**Crystals that contain caesium compared by mean nearest-neighbour distance, formation energy and band gap**

Using PBEsol in VASP 6.6.1, mean nearest-neighbour distance, formation energy and band gap were calculated for 13 crystals that contain caesium, and the table gives the results. Mean atomic masses are taken from the formula and are not results of the calculations.

| crystal | structure | mean atomic mass (u) | mean nearest-neighbour distance (Å) | formation energy (eV/atom) | band gap (eV) |
|---|---|---|---|---|---|
| Cs2CaV4O12 | P4/mmm | 36.93 | 1.8814 | -2.547 | 2.45 |
| Cs4HfSnCl12 | R-3m | 69.68 | 2.7142 | -1.843 | 2.96 |
| Cs2BaSnBr2Cl4 | I4/mmm | 82.35 | 3.0714 | -1.823 | 3.10 |
| Cs4TaGaCl12 | R-3m | 67.10 | 2.5931 | -1.692 | 1.22 |
| Cs2VPbCl6 | Fm-3m | 73.67 | 2.7355 | -1.545 | 0.70 |
| Cs2SnBr2Cl4 | I4/mmm | 76.24 | 2.7687 | -1.531 | 1.96 |
| CsKPdCl4 | Imma | 60.03 | 2.5810 | -1.431 | 1.64 |
| Cs2Se | antifluorite | 114.93 | 3.5950 | -1.096 | 1.84 |
| Cs4PF | Pmn2_1 | 96.94 | 3.0131 | -0.984 | 0.00 |
| CsAg2BrCl2 | P2_1/m | 83.24 | 2.7195 | -0.962 | 1.93 |
| Cs4N3Cl3 | Cm | 68.00 | 2.6441 | -0.923 | 2.33 |
| Cs3Rb3Au2Ge8 | Pmm2 | 101.88 | 2.9160 | -0.271 | 0.74 |
| CsLaSi4 | C222_1 | 64.03 | 2.6731 | -0.168 | 0.00 |

The mean nearest-neighbour distance is largest for Cs2Se (3.5950 Å) and smallest for Cs2CaV4O12 (1.8814 Å). As a rule, a higher mean atomic mass goes with a larger mean nearest-neighbour distance in this table. Against the trend, the mean nearest-neighbour distance of CsAg2BrCl2 (2.7195 Å) is smaller than that of Cs2SnBr2Cl4 (2.7687 Å), even though the mean atomic mass of CsAg2BrCl2 is higher, 83.24 u against 76.24 u. Not all of these crystals are known to exist outside calculations. Results of this kind do not show which ones can be made.